## Table of minimum direct gaps for crystals of space group R3c

For 12 crystals of space group R3c, minimum direct gaps were computed at the GLLB-SC level with GPAW 26.7.0, as listed below. Before the calculations, each structure was relaxed using PBEsol. Unlike the other columns, mean atomic mass follows directly from the formula.

```
crystal   mean atomic mass (u)  minimum direct gap (eV)
Ag3AsSe3                 90.78                      1.4
Ag3SbS3                  77.36                      1.8
AlInS3                   47.60                      3.4
GaInO3                   46.51                      3.7
AlInO3                   37.96                      4.6
MgSnO3                   38.20                      4.8
NaNbO3                   32.78                      5.0
ScInO3                   41.55                      5.2
GaBiO3                   65.34                      5.2
LiNbO3                   29.57                      6.0
ScGaO3                   32.54                      6.5
AlGaO3                   28.94                      6.5
```

Mean minimum direct gap: 5.3 eV for the 9 entries that contain oxygen, 2.2 eV for the rest. The mean atomic mass and the minimum direct gap tend to move in opposite directions across the table. The trend breaks for GaBiO3 and AlInO3. Although the mean atomic mass of GaBiO3 is higher, at 65.34 u against 37.96 u, its minimum direct gap of 5.2 eV is larger than the 4.6 eV of AlInO3.